## Calculated volume per atom, c/a ratio and band gap of crystals of two elements

The table below gives the volume per atom, c/a ratio and band gap of 9 crystals of two elements. All values come from LDA calculations carried out in the unnamed code.

| crystal | volume per atom (Å³) | c/a | band gap (eV) |
|---|---|---|---|
| Al2O3 (corundum) | 8.3 | 2.726 | 6.43 |
| MoSi2 (I4/mmm) | 13.1 | 2.450 | 0.00 |
| WSi2 (I4/mmm) | 13.1 | 2.440 | 0.00 |
| BN (wurtzite) | 5.8 | 1.655 | 4.93 |
| CdS (wurtzite) | 23.9 | 1.629 | 1.03 |
| SiO2 (P3_221) | 12.2 | 1.102 | 5.83 |
| WC (P-6m2) | 10.1 | 0.975 | 0.00 |
| SnO2 (rutile) | 11.9 | 0.676 | 1.16 |
| TiO2 (rutile) | 10.1 | 0.641 | 1.86 |

Knowing the c/a ratio of a crystal in this table tells little about its volume per atom. A near match in c/a ratio between BN (1.655) and CdS (1.629) does not carry over to the volume per atom, which is 5.8 Å³ for the one and 23.9 Å³ for the other.